**Calculated values of maximum zone-centre phonon frequency without LO shift and minimum optical phonon frequency for crystals of space group C2/m**

The table collects the calculated maximum zone-centre phonon frequency without LO shift and minimum optical phonon frequency of 11 crystals of space group C2/m, obtained with PET-OMat-S as implemented in UPET.

| crystal | max. phonon at Γ, no LO shift (cm⁻¹) | min. optical phonon at Γ (cm⁻¹) |
|---|---|---|
| In2AgAu3 | 143.6 | -27.85 |
| In2Ni3Sn2 | 223.0 | 82.01 |
| Pb7TeSe6 | 134.8 | 18.87 |
| Hf6C5N | 682.3 | 121.29 |
| Fe2Ni3 | 283.2 | 145.03 |
| YSc4N5 | 601.5 | 174.87 |
| Na2GePbS4 | 264.9 | -78.28 |
| WMo3N4 | 567.7 | 83.62 |
| Ni5S8 | 358.9 | 118.08 |
| NiSnP2O8 | 1170.1 | 123.75 |
| ZrAg2PbS4 | 283.7 | 34.59 |

The highest minimum optical phonon frequency in the table is found for YSc4N5 (174.87 cm⁻¹), and the lowest minimum optical phonon frequency for Na2GePbS4 (-78.28 cm⁻¹). A broad positive relation between maximum zone-centre phonon frequency without LO shift and minimum optical phonon frequency is seen: the crystals with a higher maximum zone-centre phonon frequency without LO shift mostly show a higher minimum optical phonon frequency. Counter to the trend, WMo3N4 shows a minimum optical phonon frequency of 83.62 cm⁻¹, which is lower than the 145.03 cm⁻¹ found for Fe2Ni3, even though WMo3N4 has the higher maximum zone-centre phonon frequency without LO shift (567.7 cm⁻¹ against 283.2 cm⁻¹). A further exception is given by Na2GePbS4 and Pb7TeSe6: Na2GePbS4 has the higher maximum zone-centre phonon frequency without LO shift (264.9 cm⁻¹ against 134.8 cm⁻¹), yet its minimum optical phonon frequency of -78.28 cm⁻¹ is lower than that of Pb7TeSe6 (18.87 cm⁻¹). Despite almost equal maximum zone-centre phonon frequencies without LO shift, 283.2 cm⁻¹ for Fe2Ni3 and 283.7 cm⁻¹ for ZrAg2PbS4, the two differ markedly in minimum optical phonon frequency: 145.03 cm⁻¹ against 34.59 cm⁻¹. Imaginary frequencies are given as negative values in the table. Their presence shows that the structure is unstable in this form. These calculations leave open whether every crystal listed can actually be prepared. Some of them exist only on paper.